# Calculated minimum direct gaps for crystals that contain magnesium

Calculations with PBE in GPAW gave minimum direct gaps for 11 crystals that contain magnesium, as tabulated below. Before the calculations, each structure was relaxed with PBEsol. Mean atomic mass comes directly from the chemical formula, not from the calculations.

| crystal | structure | minimum direct gap (eV) | mean atomic mass (u) |
|---|---|---|---|
| CaMg2Bi2 | P-3m1 | 0.641 | 101.3 |
| Mg2AlTlBr8 | Cmmm | 1.747 | 76.6 |
| MgPbS2 | P3m1 | 1.298 | 73.9 |
| LaLuMgO4 | I4mm | 3.061 | 57.5 |
| MgSiAs2 | Pna2_1 | 1.600 | 50.6 |
| Mg2HfTiO6 | I4mm | 2.929 | 37.1 |
| MgCdAs2O7 | C2 | 2.591 | 36.2 |
| MgZn2O3 | Imm2 | 1.506 | 33.8 |
| Mg2ZnO3 | I4/mmm | 3.436 | 27.0 |
| MgTiO3 | P4mm | 3.231 | 24.0 |
| MgF2 | Pa-3 | 7.057 | 20.8 |

MgF2 has the largest minimum direct gap, 7.057 eV, and CaMg2Bi2 the smallest, 0.641 eV. In most pairs of crystals, the one with the higher mean atomic mass has the smaller minimum direct gap. LaLuMgO4 and MgZn2O3 run against this tendency. LaLuMgO4 has the higher mean atomic mass, 57.5 u against 33.8 u, yet its minimum direct gap is larger: 3.061 eV against 1.506 eV.